This brief covers 12 crystals with the cubic perovskite structure that contain oxygen. The density and lattice parameter a in the table come from my PBEsol calculations in CP2K 2026.2.

| crystal | density (g/cm³) | a (Å) |
|---|---|---|
| BaPbO3 | 7.86 | 4.360 |
| SnPbO3 | 8.76 | 4.138 |
| SrSnO3 | 6.06 | 4.115 |
| CaSnO3 | 5.09 | 4.070 |
| CaHfO3 | 6.66 | 4.051 |
| ScBiO3 | 7.57 | 4.046 |
| MoPbO3 | 9.06 | 4.008 |
| KTaO3 | 7.10 | 3.972 |
| TiSnO3 | 5.91 | 3.921 |
| SrGeO3 | 6.05 | 3.853 |
| BiFeO3 | 9.13 | 3.847 |
| CaGeO3 | 4.94 | 3.780 |

I find no clear link between the density and the lattice parameter a for these crystals. The lattice parameter a is largest for BaPbO3 and smallest for CaGeO3, at 4.360 Å and 3.780 Å respectively.